**A computational survey of density, lattice parameter a and band gap in crystals of space group P4_2/mnm that contain oxygen**

For 8 crystals of space group P4_2/mnm that contain oxygen, the density, lattice parameter a and band gap were determined by calculation. The method was r2SCAN+D3(BJ)-ATM and the code was the unnamed code. Unlike the other columns, the mean atomic mass is determined by the formula and not by calculation.

```
crystal  density (g/cm³)   a (Å)  band gap (eV)  mean atomic mass (u)
CdO                  6.3  6.0448          0.184                  64.2
SnO2                 6.9  4.7504          1.824                  50.2
ZnO                  5.5  5.4948          1.219                  40.7
CuO                  5.7  5.5752          0.000                  39.8
VO2                  4.7  4.5317          0.000                  27.6
MgO                  2.7  5.4763          4.203                  20.2
SiO2                 4.3  4.1762          6.623                  20.0
O                    1.5  4.5652          2.121                  16.0
```

Of the crystals considered, CdO has the largest lattice parameter a, at 6.0448 Å, whereas SiO2 has the smallest, at 4.1762 Å. In broad terms, the mean atomic mass tends to be higher where the lattice parameter a is larger. CuO and SnO2 run counter to this tendency. The lattice parameter a of CuO (5.5752 Å) exceeds that of SnO2 (4.7504 Å), whereas the mean atomic mass of CuO (39.8 u) is lower than that of SnO2 (50.2 u). For ZnO and MgO, the lattice parameter a differs only slightly (5.4948 Å versus 5.4763 Å), while the mean atomic mass differs clearly (40.7 u versus 20.2 u).